Computed with PBEsol (VASP): minimum optical phonon frequency and Poisson's ratio for 17 crystals that contain arsenic.

| crystal | min. optical phonon at Γ (cm⁻¹) | Poisson's ratio |
|---|---|---|
| Al8BiAs7 (Pmm2) | 33.4 | 0.27 |
| AlGa2In2As5 (R3m) | 33.4 | 0.28 |
| InCdAsTe (R3m) | 33.4 | 0.32 |
| CsSr2AsCl2 (P-6m2) | 34.0 | 0.28 |
| Al3Ga3AsP5 (P3m1) | 44.0 | 0.26 |
| GaTlAsP (Pmm2) | 48.2 | 0.28 |
| Al3GaSb2As2 (P-4m2) | 48.8 | 0.27 |
| CdSiAsP (I2_12_12_1) | 51.2 | 0.29 |
| K4Ag2BiAs (Amm2) | 51.3 | 0.29 |
| AlGaSbAs (Pmm2) | 62.8 | 0.26 |
| Ba2AsCl (R-3m) | 74.0 | 0.26 |
| BaAgAs (P-6m2) | 77.8 | 0.26 |
| AlB3AsP3 (P3m1) | 90.0 | 0.21 |
| Al2GaAsP2 (Cm) | 94.4 | 0.26 |
| B5SbAs2P2 (Imm2) | 110.1 | 0.16 |
| NaFeAs (P4/nmm) | 137.8 | 0.23 |
| Sc2AsS (R-3m) | 190.7 | 0.23 |

Crystals with a higher minimum optical phonon frequency mostly have a lower Poisson's ratio. Compare CdSiAsP and Al8BiAs7: the minimum optical phonon frequency of CdSiAsP is higher (51.2 cm⁻¹ against 33.4 cm⁻¹), while its Poisson's ratio is higher (0.29 against 0.27). Another exception is K4Ag2BiAs against Al3Ga3AsP5. The minimum optical phonon frequency of K4Ag2BiAs is higher, 51.3 cm⁻¹ against 44.0 cm⁻¹, but its Poisson's ratio of 0.29 is higher than the 0.26 of Al3Ga3AsP5.